**Distance to the site's neighbours, density of states near the Fermi level and change in volume per atom in point defects in crystals that contain zinc**

The table lists distance to the site's neighbours, density of states near the Fermi level and change in volume per atom for 18 point defects in crystals that contain zinc. All values were calculated with PBEsol in VASP.

| crystal | crystal structure | defect | mean distance to neighbours (Å) | DOS within 0.4 eV of the Fermi level (states/eV per atom) | change in volume (%) |
|---|---|---|---|---|---|
| Zn2GaCuSe4 | R3m | 25% Al, +1% biaxial strain in the (0001) plane | 2.475 | 0.302 | 5.24 |
| SrHfZn4Sb4 | P2/m | 25% In | 3.021 | 0.389 | 4.87 |
| ZnAl4Pd | R-3m | In-doped, cell of 24 atoms | 2.755 | 0.307 | 3.16 |
| TiZn2Pd | P4/mmm | 12.5% In | 2.868 | 0.727 | 3.04 |
| NaZnSb | P4/nmm | Ga-doped, cell of 24 atoms | 2.767 | 0.121 | 1.61 |
| TiZn3 | Cu3Au type | 12.5% Zr | 2.792 | 0.704 | 1.60 |
| ZnNi | P4/mmm | 6.25% Fe | 2.554 | 0.438 | 0.35 |
| HfZn2 | cubic Laves | Sc-doped, cell of 24 atoms | 3.042 | 0.897 | 0.34 |
| ZnCuO2 | P3m1 | 11.1% Ga | 1.867 | 0.688 | 0.29 |
| MgZn2 | P6_3/mmc | Cd-doped, cell of 36 atoms | 3.048 | 0.252 | 0.04 |
| Ti2Zn3Ge3 | C2/m | 11.1% Ga | 2.795 | 0.391 | 0.02 |
| MgZnCu | Imma | 12.5% Cd | 2.967 | 0.251 | −0.08 |
| ZnAu5Pt6 | P-6m2 | 6.67% Ag | 2.824 | 0.530 | −0.14 |
| MnZn | CsCl type | 25% Ga | 2.540 | 0.649 | −0.82 |
| ZnPd6Pb | P4/mmm | Cd-doped, cell of 32 atoms | 2.801 | 0.826 | −0.85 |
| ZnCuSe2 | R3m | 7.14% P | 2.258 | 0.478 | −1.02 |
| Na2Zn2SbAs | P4mm | 25% Li | 2.676 | 0.156 | −1.06 |
| Li6ZnCd | R-3m | Cu-doped, cell of 32 atoms | 2.859 | 0.408 | −2.53 |

In this table, change in volume per atom and density of states near the Fermi level show no clear relation. Of all entries, Sc-doped HfZn2 shows the highest density of states near the Fermi level (0.897 states/eV per atom) and Ga-doped NaZnSb the lowest (0.121 states/eV per atom).